**Table of density of states near the Fermi level, change in volume per atom and substitution energy for gold-doped crystals**

The table holds the density of states near the Fermi level, change in volume per atom and substitution energy of 10 gold-doped crystals. All values are my own calculations with r2SCAN+rVV10, run in the unnamed plane-wave code.

\begin{tabular}{lrrrrr}
\hline
crystal & crystal structure & defect & DOS within 0.4 eV of the Fermi level (states/eV per atom) & change in volume (\%) & substitution energy (eV) \\
\hline
ThNi2 & cubic Laves & Au-doped, cell of 24 atoms & 1.0 & 2.31 & 0.1 \\
Y3Pd4 & R-3 & Au-doped, cell of 28 atoms & 0.5 & 0.56 & 0.2 \\
Fe & fcc & Au-doped, cell of 27 atoms & 0.9 & 1.81 & 0.2 \\
Pt2Ge & P-62m & Au-doped, cell of 27 atoms & 0.2 & 0.60 & 0.5 \\
ThOs2Si2 & I4/mmm & Au-doped, cell of 25 atoms & 0.4 & 0.58 & 0.8 \\
Al3Co & P4/mmm & Au-doped, cell of 32 atoms & 0.4 & 1.91 & 0.9 \\
AlCuPt2 & P4/mmm & Au-doped, cell of 32 atoms & 0.2 & 1.54 & 0.9 \\
PtMo3 & Pm-3n & Au-doped, cell of 32 atoms & 0.9 & 0.30 & 1.1 \\
Ni2Ge & P6\_3/mmc & Au-doped, cell of 36 atoms & 0.5 & 2.13 & 1.2 \\
Ru & hcp & Au-doped, cell of 36 atoms & 0.8 & 0.69 & 1.2 \\
\hline
\end{tabular}

There is no clear tendency linking the density of states near the Fermi level to the change in volume per atom among these crystals.

The defects are neutral, and their energies are for atoms exchanged with the pure elements.